Computed shear modulus and elastic constant C12 of crystals of space group F-43m that contain germanium

The shear modulus and elastic constant C12 given here for 7 crystals of space group F-43m that contain germanium were obtained by calculation, using PET-OMat-S as implemented in UPET. The mean atomic mass needs no calculation. It is given by the formula of each crystal.

| crystal | mean atomic mass (u) | shear modulus (GPa) | C12 (GPa) |
|---|---|---|---|
| Ge7Sn8C | 91.88 | 26.9 | 37.48 |
| SiGeO4 | 27.45 | 41.0 | 112.50 |
| ZnRhIrGe | 108.28 | 45.7 | 171.01 |
| SiGe5N8 | 35.95 | 171.8 | 141.74 |
| Ni4GeS8 | 43.38 | 18.6 | 33.24 |
| MnCoRhGe | 72.35 | 65.5 | 155.10 |
| Li2CuGe | 37.51 | 42.0 | 48.42 |

The highest shear modulus in the table belongs to SiGe5N8, at 171.8 GPa. The lowest belongs to Ni4GeS8, at 18.6 GPa. In most cases, a crystal whose elastic constant C12 is higher also has a shear modulus that is higher, although there are exceptions. ZnRhIrGe and SiGe5N8 go against this tendency. The elastic constant C12 of ZnRhIrGe (171.01 GPa) is higher than that of SiGe5N8 (141.74 GPa), yet its shear modulus (45.7 GPa) is lower than the shear modulus of SiGe5N8 (171.8 GPa).